## The Poisson's ratio, elastic constant C33, elastic constant C11 and shear modulus of crystals of space group P4_2/mnm

This table gives 7 crystals of space group P4_2/mnm and their Poisson's ratio, elastic constant C33, elastic constant C11 and shear modulus. All values come from SevenNet-0 calculations run in SevenNet.

| crystal | Poisson's ratio | C33 (GPa) | C11 (GPa) | shear modulus (GPa) |
|---|---|---|---|---|
| SnO2 | 0.300 | 339.7 | 207 | 77 |
| SiO2 | 0.226 | 707.3 | 444 | 208 |
| CaTa2O6 | 0.320 | 344.0 | 226 | 70 |
| ZrO2 | 0.312 | 389.1 | 216 | 78 |
| GeO2 | 0.254 | 443.4 | 257 | 115 |
| TiO2 | 0.304 | 439.1 | 247 | 93 |
| Li3AgO3 | 0.297 | 93.9 | 114 | 31 |

- Most crystals with a higher elastic constant C33 also show a higher elastic constant C11.
- Compare ZrO2 and CaTa2O6. The elastic constant C33 is 389.1 GPa for ZrO2 and 344.0 GPa for CaTa2O6. The elastic constant C11 is 216 GPa for ZrO2 and 226 GPa for CaTa2O6. So ZrO2 has the higher elastic constant C33 but the lower elastic constant C11.
- The elastic constant C11 of SiO2 is 444 GPa. This is the highest value in the table. The elastic constant C11 of Li3AgO3 is the lowest, at 114 GPa.